Computed defect formation energy and maximum atomic spin moment of point defects in crystals that contain fluorine

The table lists defect formation energy and maximum atomic spin moment for 10 point defects in crystals that contain fluorine, all calculated with PBEsol in Quantum ESPRESSO.

```
crystal	crystal structure	defect	defect formation energy (eV)	max. spin moment of an atom (μB)
KF	rock salt	F vacancy, cell of 31 atoms	6.3	0.02
BaF2	fluorite	F vacancy, cell of 23 atoms	6.4	0.03
BaLiF3	cubic perovskite	F vacancy, cell of 39 atoms	6.5	0.03
CsHF2	I4/mcm	Cs vacancy, cell of 31 atoms	6.6	0.04
BaAlBO3F2	P-62c	Ba vacancy, cell of 47 atoms	11.7	0.11
Li4AgF5	C2/m	Li vacancy (6-fold site), cell of 29 atoms	4.9	0.19
AlF3	R-3c	Al vacancy, cell of 31 atoms	3.9	0.40
GaF3	R-3c	F interstitial, cell of 33 atoms	1.7	0.65
Mg3FeF8	Cmmm	F vacancy (site 1 of 3), cell of 23 atoms	5.9	3.33
MnNiF4	Cmmm	Ni vacancy, cell of 23 atoms	0.2	3.57
```

On the whole, a larger maximum atomic spin moment went with a lower defect formation energy in this table. The Ba vacancy in BaAlBO3F2 and the F vacancy in KF did not fit the tendency. The Ba vacancy in BaAlBO3F2 had the larger maximum atomic spin moment, 0.11 μB against 0.02 μB, and still the higher defect formation energy, 11.7 eV against 6.3 eV. The maximum atomic spin moment ranged from 0.02 μB for the F vacancy in KF to 3.57 μB for the Ni vacancy in MnNiF4.